Values for formation energy, density and volume per atom of 6 crystals of space group I4mm come from PBE calculations run in VASP.

```
crystal      formation energy (eV/atom)  density (g/cm³)  volume per atom (Å³)
Ga4Bi3Sb                         0.0404             7.87                 27.11
CdGe4Te3Se2                     −0.1578             5.85                 26.76
BaGaNi2Si                       −0.4327             5.76                 20.31
SrCaMoO4                        −2.4892             4.95                 13.78
TaNbO5                          −2.6751             4.37                 19.19
SrCaTiO4                        −3.0618             4.26                 13.34
```

The density and the formation energy put the crystals in identical order, without exception. Ga4Bi3Sb has the highest formation energy (0.0404 eV/atom), SrCaTiO4 the lowest (−3.0618 eV/atom). Mean formation energy: −2.7420 eV/atom for the 3 crystals that contain oxygen, −0.1834 eV/atom for the others.